All values in this table were calculated with LDA, using VASP. It covers the band gap and formation energy of 6 crystals that contain barium.

```
crystal,band gap (eV),formation energy (eV/atom)
Ba2Cl2O (Ibam),3.01,-2.89
Ba2HfTiO6 (Pmm2),2.27,-3.69
Ba2ZrPdO6 (Fm-3m),1.25,-2.82
BaCa2Bi2 (P-3m1),1.00,-0.97
BaAs2 (P6/mmm),0.00,-0.79
CsBa2 (P6_3/mmc),0.00,0.17
```

The formation energy was highest for CsBa2 (0.17 eV/atom) and lowest for Ba2HfTiO6 (-3.69 eV/atom). Crystals with a larger band gap generally had a lower formation energy. Against the tendency, Ba2Cl2O shows a larger band gap than Ba2HfTiO6 (3.01 eV vs. 2.27 eV), while its formation energy is higher (-2.89 eV/atom vs. -3.69 eV/atom).